Mean nearest-neighbour distance and energy above the bulk in a set of sheets that contain sulfur

This table collects calculated mean nearest-neighbour distance and energy above the bulk for 7 sheets that contain sulfur, obtained with r2SCAN+rVV10 in the unnamed plane-wave code.

```
crystal              form  mean nearest-neighbour distance (Å)  energy above the bulk (J/m²)
Nb2S5        single layer                                2.256                          0.23
Mo2Te3S      single layer                                2.562                          0.35
ReWTeS3      single layer                                2.435                          0.37
TaWS4            3 layers                                2.422                          0.40
PbSnS2           2 layers                                2.611                          0.59
Pt4SeS3O4        2 layers                                2.209                          1.00
Cu2Bi2SeSO2      2 layers                                2.320                          2.49
```

The energy above the bulk does not follow the mean nearest-neighbour distance in any clear way for these crystals. Among these crystals, the mean nearest-neighbour distance is largest for PbSnS2 (2.611 Å) and smallest for Pt4SeS3O4 (2.209 Å).